We used CP2K with PBE to calculate the distance to the site's neighbours, change in volume per atom and density of states near the Fermi level of 9 point defects in crystals that contain platinum. The table shows what came out.

| crystal | crystal structure | defect | mean distance to neighbours (Å) | change in volume (%) | DOS within 0.4 eV of the Fermi level (states/eV per atom) |
|---|---|---|---|---|---|
| Pt2Rh | CdI2 type | 25% Pd, +1.5% biaxial strain in the (0001) plane | 2.7959 | 0.426 | 1.66 |
| PtAs | NiAs type | 25% Ge | 2.6362 | -0.868 | 0.46 |
| PtSn | NiAs type | 12.5% Ag | 2.8475 | 1.330 | 0.42 |
| BaPtP | P2_13 | 12.5% Te | 2.7759 | 3.804 | 0.41 |
| Al4CuPt | I422 | 25% In | 3.0910 | 8.007 | 0.38 |
| Ni3PtSi4 | R3 | 12.5% Al | 2.6707 | 0.212 | 0.36 |
| Ni3PtSi2Ge2 | Pm | 16.7% Cu | 2.6907 | 1.620 | 0.35 |
| Al6Cu2Pt | P-3m1 | 4.17% Si | 2.4839 | -0.531 | 0.31 |
| Al3Pt2 | P-3m1 | Ni-doped, cell of 30 atoms | 2.6563 | -1.092 | 0.20 |

Crystals with a larger distance to the site's neighbours mostly also have a larger change in volume per atom. One case that goes against this is Pt2Rh with 25% Pd compared with Ni3PtSi2Ge2 with 16.7% Cu. With a distance to the site's neighbours of 2.7959 Å against 2.6907 Å, Pt2Rh with 25% Pd has the larger distance to the site's neighbours, but its change in volume per atom of 0.426 % is smaller than the 1.620 % of Ni3PtSi2Ge2 with 16.7% Cu.

PtSn with 12.5% Ag compared with BaPtP with 12.5% Te does not follow the tendency either. With 2.8475 Å against 2.7759 Å, PtSn with 12.5% Ag has the larger distance to the site's neighbours, yet PtSn with 12.5% Ag has a change in volume per atom of 1.330 %, which is smaller than the 3.804 % we got for BaPtP with 12.5% Te. The largest change in volume per atom we found belongs to Al4CuPt with 25% In, at 8.007 %. The smallest belongs to Ni-doped Al3Pt2, at -1.092 %.